**A comparison of density, bulk modulus and Young's modulus across crystals that contain silicon**

For 8 crystals that contain silicon, we collect here the density, bulk modulus and Young's modulus as obtained from PET-OMAD-S calculations carried out in UPET 0.3.1.

\begin{tabular}{lrrr}
\hline
crystal & density (g/cm³) & bulk modulus (GPa) & Young's modulus (GPa) \\
\hline
Si4GeSn2PbC4 (Cm) & 5.538 & 57 & 75.0 \\
HfSi3C4 (Amm2) & 5.508 & 184 & 231.9 \\
PdPtSi2 (Pmn2\_1) & 10.099 & 173 & 170.8 \\
SiPb9 (R3m) & 8.064 & 31 & 26.1 \\
WMo2Si5Ge (Cm) & 8.014 & 201 & 371.6 \\
MoSiGe (Pmc2\_1) & 7.417 & 179 & 296.2 \\
ZrSi3C4 (Amm2) & 3.930 & 180 & 216.3 \\
Zn2Si2AsP3 (C2) & 3.811 & 85 & 125.3 \\
\hline
\end{tabular}

The highest bulk modulus in the table belongs to WMo2Si5Ge (201 GPa), and the lowest to SiPb9 (31 GPa). On the whole, the Young's modulus is higher where the bulk modulus is higher, although the trend is not strict. Not every pair follows this pattern. Although HfSi3C4 has a higher bulk modulus than MoSiGe, 184 GPa versus 179 GPa, its Young's modulus of 231.9 GPa is lower than that of MoSiGe, which is 296.2 GPa.